Listed below are the minimum direct gap and effective electron mass of 7 crystals of space group P6_3/mmc, as calculated with mBJ in VASP. For the geometry, we used structures that had already been relaxed with r2SCAN. The mean atomic mass is taken from the formula of each crystal rather than from the calculations.

```
crystal	minimum direct gap (eV)	electron mass (mₑ)	mean atomic mass (u)
Na2CO3	7.421	2.57	17.7
K2CO3	7.396	0.68	23.0
Li2CO3	6.658	3.14	12.3
ScAlO3	5.846	1.83	24.0
Zn4AlGaO7	2.723	0.42	36.2
Ag2CO3	2.698	0.61	46.0
AlInCd2O5	1.863	0.31	49.6
```

In most cases, the crystal with the higher mean atomic mass has the smaller minimum direct gap. Na2CO3 and Li2CO3 go against this tendency. With a mean atomic mass of 17.7 u, Na2CO3 is above Li2CO3 (12.3 u), while the minimum direct gap of Na2CO3, 7.421 eV, is larger than that of Li2CO3, 6.658 eV.